### Calculated minimum direct gap, ionisation energy and electron affinity of films with (001) faces

Here we collect calculated minimum direct gap, ionisation energy and electron affinity for 9 films with (001) faces. The calculations used PBE+D3 and were run in VASP 6.6.1. The crystal structures had been relaxed with PBEsol before these calculations.

<table>
<tr><th>crystal</th><th>crystal structure</th><th>film</th><th>minimum direct gap (eV)</th><th>ionisation energy (eV)</th><th>electron affinity (eV)</th></tr>
<tr><td>Sr2Cd3O5(001)</td><td>–</td><td>12 Å, Sr at the surface</td><td>0.822</td><td>2.95</td><td>2.3</td></tr>
<tr><td>SnS2(001)</td><td>Fd-3m</td><td>7.8 Å</td><td>1.079</td><td>5.97</td><td>4.9</td></tr>
<tr><td>SiGe7(001)</td><td>C2/m</td><td>8.0 Å, H-capped</td><td>1.185</td><td>4.48</td><td>3.4</td></tr>
<tr><td>TeO2(001)</td><td>P4_32_12</td><td>5.6 Å</td><td>1.398</td><td>5.92</td><td>4.7</td></tr>
<tr><td>Mg2Cd3O5(001)</td><td>–</td><td>12 Å, Mg at the surface</td><td>1.420</td><td>4.91</td><td>4.3</td></tr>
<tr><td>Ba2PbO4(001)</td><td>I4/mmm</td><td>13.3 Å</td><td>1.700</td><td>4.05</td><td>2.4</td></tr>
<tr><td>Al2O3(001)</td><td>C2/m</td><td>21.9 Å</td><td>2.850</td><td>6.57</td><td>3.7</td></tr>
<tr><td>SiO2(001)</td><td>P4_12_12</td><td>7.0 Å</td><td>3.632</td><td>8.06</td><td>4.5</td></tr>
<tr><td>K4NaCl5(001)</td><td>I4/m</td><td>12.3 Å</td><td>5.013</td><td>6.25</td><td>1.2</td></tr>
</table>

The minimum direct gap ranges from 0.822 eV for Sr2Cd3O5(001) to 5.013 eV for K4NaCl5(001). The ionisation energy and the minimum direct gap tend to go together in this table: a higher ionisation energy usually comes with a larger minimum direct gap. The trend does not hold for SnS2(001) and Ba2PbO4(001). The ionisation energy is 5.97 eV for SnS2(001) and 4.05 eV for Ba2PbO4(001), while the minimum direct gap is 1.079 eV and 1.700 eV respectively, so the minimum direct gap of SnS2(001) is smaller.